Calculated volume per atom and density for crystals of space group Pm

Calculated data: volume per atom and density of 16 crystals of space group Pm. Method: PET-OMat-S. Program: UPET 0.3.1.

```json
[
  {"crystal": "Pt5RuSiGe2", "volume per atom (Å³)": 15.49, "density (g/cm³)": 14.9},
  {"crystal": "TaNbIr4Mo2Si4", "volume per atom (Å³)": 14.69, "density (g/cm³)": 12.7},
  {"crystal": "NiPt3Si2Ge2", "volume per atom (Å³)": 15.32, "density (g/cm³)": 11.5},
  {"crystal": "CuAg4AuSn4", "volume per atom (Å³)": 21.98, "density (g/cm³)": 8.8},
  {"crystal": "Ni4SiGe3", "volume per atom (Å³)": 13.26, "density (g/cm³)": 7.5},
  {"crystal": "Hg4SeS3", "volume per atom (Å³)": 27.94, "density (g/cm³)": 7.3},
  {"crystal": "Nb2FeCoS2", "volume per atom (Å³)": 15.11, "density (g/cm³)": 6.7},
  {"crystal": "GeSnBiSb3Te8", "volume per atom (Å³)": 32.12, "density (g/cm³)": 6.6},
  {"crystal": "Si3GePb2N8", "volume per atom (Å³)": 13.21, "density (g/cm³)": 6.1},
  {"crystal": "TiCoNi2Si4", "volume per atom (Å³)": 12.85, "density (g/cm³)": 5.4},
  {"crystal": "In3SbP2", "volume per atom (Å³)": 29.54, "density (g/cm³)": 4.9},
  {"crystal": "GaInAsP", "volume per atom (Å³)": 24.99, "density (g/cm³)": 4.8},
  {"crystal": "MgZn3O4", "volume per atom (Å³)": 12.36, "density (g/cm³)": 4.8},
  {"crystal": "Al4Ga4As5P3", "volume per atom (Å³)": 22.56, "density (g/cm³)": 3.9},
  {"crystal": "Al3GaAs2P2", "volume per atom (Å³)": 22.17, "density (g/cm³)": 3.4},
  {"crystal": "Si13Ge3", "volume per atom (Å³)": 20.95, "density (g/cm³)": 2.9}
]
```

Pt5RuSiGe2 has the highest density in the table, 14.9 g/cm³. Si13Ge3 has the lowest density, 2.9 g/cm³. In this table, density and volume per atom show no clear relation. For density: take the mean atomic mass in u, divide by the volume per atom in Å³, and multiply by 1.6605. The result is in g/cm³. Similar density does not mean similar volume per atom here. Nb2FeCoS2 and GeSnBiSb3Te8 have 6.7 g/cm³ and 6.6 g/cm³, but 15.11 Å³ and 32.12 Å³. Split the table by whether the crystals contain phosphorus. The 4 that do have a mean density of 4.2 g/cm³. The others average 7.9 g/cm³.